**Crystals of two elements: minimum direct gaps**

Calculated minimum direct gaps are given for 12 crystals of two elements. The calculations used PBE+D3 and were run in GPAW. Geometry relaxation had been carried out with PBE and was not repeated here. The mean atomic mass requires no calculation beyond the formula of each crystal.

| crystal | mean atomic mass (u) | minimum direct gap (eV) |
|---|---|---|
| CdTe (wurtzite) | 120.0 | 0.639 |
| ZnSe (wurtzite) | 72.2 | 1.185 |
| SnS2 (I-42d) | 60.9 | 1.977 |
| Li3Bi (P6_3/mmc) | 57.4 | 0.893 |
| In2O3 (Ia-3) | 55.5 | 0.938 |
| ZnS (wurtzite) | 48.7 | 2.061 |
| ZnO (wurtzite) | 40.7 | 0.726 |
| Ga2O3 (C2/m) | 37.5 | 2.001 |
| MgO (rock salt) | 20.2 | 4.486 |
| SiC (P6_3mc) | 20.0 | 3.423 |
| Si3N4 (I-43d) | 20.0 | 4.216 |
| SiO2 (P3_121) | 20.0 | 6.067 |

At the upper end of the minimum direct gap range is SiO2 with 6.067 eV. At the lower end is CdTe with 0.639 eV. The mean atomic mass and the minimum direct gap broadly move in opposite directions: a higher mean atomic mass usually comes with a smaller minimum direct gap.

The tendency does not hold for SnS2 compared with ZnO. With a higher mean atomic mass (60.9 u, against 40.7 u for ZnO), SnS2 has a larger minimum direct gap, 1.977 eV against 0.726 eV. A further exception is ZnSe. Its mean atomic mass is higher than that of Li3Bi (72.2 u against 57.4 u), yet its minimum direct gap is larger (1.185 eV against 0.893 eV).